Crystals with the zinc-blende structure: calculated minimum direct gaps

For 6 crystals with the zinc-blende structure, the minimum direct gaps given below were computed with GPAW at the revPBE level. Prior to these calculations, all structures had been relaxed using PBEsol. Values of the mean atomic mass follow from the formula of each crystal and are not calculation results.

| crystal | minimum direct gap (eV) | mean atomic mass (u) |
|---|---|---|
| ZnTe | 1.48 | 96.49 |
| CdSe | 0.74 | 95.69 |
| ZnSe | 1.50 | 72.18 |
| GaP | 2.05 | 50.35 |
| BAs | 3.45 | 42.87 |
| AlN | 4.15 | 20.49 |

Crystals with a larger minimum direct gap tend to have a lower mean atomic mass. This tendency is not without exceptions. Although ZnTe has the larger minimum direct gap (1.48 eV against 0.74 eV for CdSe), its mean atomic mass of 96.49 u is higher than that of CdSe, 95.69 u. The largest minimum direct gap in the table, 4.15 eV, belongs to AlN, and the smallest, 0.74 eV, to CdSe.